The table below lists the band gaps of 15 crystals that contain magnesium, calculated with HSEsol in the unnamed plane-wave code. The crystal structures used in these calculations had previously been relaxed with PBEsol. Whereas the other quantities were calculated, the mean atomic mass is fixed by the chemical formula.

```
crystal	structure	mean atomic mass (u)	band gap (eV)
MgTiGeO5	Amm2	28.10	4.379
Mg2ZnCuO4	Pm	30.19	0.000
MgZnO2	P3m1	30.42	3.410
MgZnO2	R3m	30.42	3.292
MgGeN2	P3m1	31.24	1.366
MgCu3O4	P4/mmm	34.87	0.000
Mg2ZnCdO4	P4/mmm	36.30	1.748
MgZn5O6	P3m1	37.27	2.666
MgSnO3	R32	38.20	3.896
Sr2MgMoO6	I4/m	39.15	3.557
MgHgH3F	Amm2	41.15	0.974
MgHfO3	I4/mcm	50.16	3.526
Mg3HgTeS3	Cm	62.16	1.720
MgHgO2	P3m1	64.22	0.862
Mg2Hg2TeSe3	Pm	101.79	0.909
```

In mean atomic mass, Mg2ZnCuO4 and MgZnO2 (P3m1) are almost equal, at 30.19 u and 30.42 u. In band gap, by contrast, they differ distinctly, at 0.000 eV and 3.410 eV. For the crystals considered here, the mean atomic mass and the band gap vary largely independently of each other. Averaged over the 4 crystals that contain mercury, the band gap is 1.116 eV. For the others, the mean is 2.531 eV.